# Calculated values of outward shift of the neighbours, defect formation energy and density of states near the Fermi level for tantalum vacancies in crystals that contain nitrogen

We calculated the outward shift of the neighbours, defect formation energy and density of states near the Fermi level of 8 tantalum vacancies in crystals that contain nitrogen with PBE in VASP 6.6.1. The table reports the results.

| crystal | crystal structure | defect | mean outward shift of neighbours (Å) | defect formation energy (eV) | DOS within 0.4 eV of the Fermi level (states/eV per atom) |
|---|---|---|---|---|---|
| ZrTaCN | P3m1 | Ta vacancy, cell of 35 atoms | 0.1 | 5.175 | 0.276 |
| Ta2Nb2CN3 | P3m1 | Ta vacancy (next to 6 N), cell of 31 atoms | 0.1 | 3.441 | 0.353 |
| TaNb2N3 | P-6m2 | Ta vacancy, cell of 23 atoms | 0.1 | 3.614 | 0.279 |
| TaNbN2 | P-6m2 | Ta vacancy, cell of 31 atoms | 0.1 | 3.528 | 0.248 |
| TaRuN | P4/nmm | Ta vacancy, cell of 23 atoms | 0.1 | 1.006 | 0.669 |
| Ta5NbN6 | Cm | Ta vacancy (site 1 of 4), cell of 23 atoms | 0.1 | 4.795 | 0.273 |
| TiTaCN | R3m | Ta vacancy, cell of 27 atoms | 0.1 | 2.721 | 0.283 |
| TaMoN2 | P-3m1 | Ta vacancy, cell of 35 atoms | 0.0 | 1.276 | 0.334 |

Where the density of states near the Fermi level is higher, the defect formation energy is usually lower. Compare the Ta vacancy in ZrTaCN with the Ta vacancy in TaNbN2. The density of states near the Fermi level is 0.276 states/eV per atom for the Ta vacancy in ZrTaCN and 0.248 states/eV per atom for the Ta vacancy in TaNbN2. The defect formation energy, however, is 5.175 eV for the Ta vacancy in ZrTaCN and 3.528 eV for the Ta vacancy in TaNbN2, so it is higher for the Ta vacancy in ZrTaCN. The density of states near the Fermi level is highest for the Ta vacancy in TaRuN (0.669 states/eV per atom). It is lowest for the Ta vacancy in TaNbN2 (0.248 states/eV per atom). The defects are taken as neutral. Any atom added or removed is exchanged with its pure element.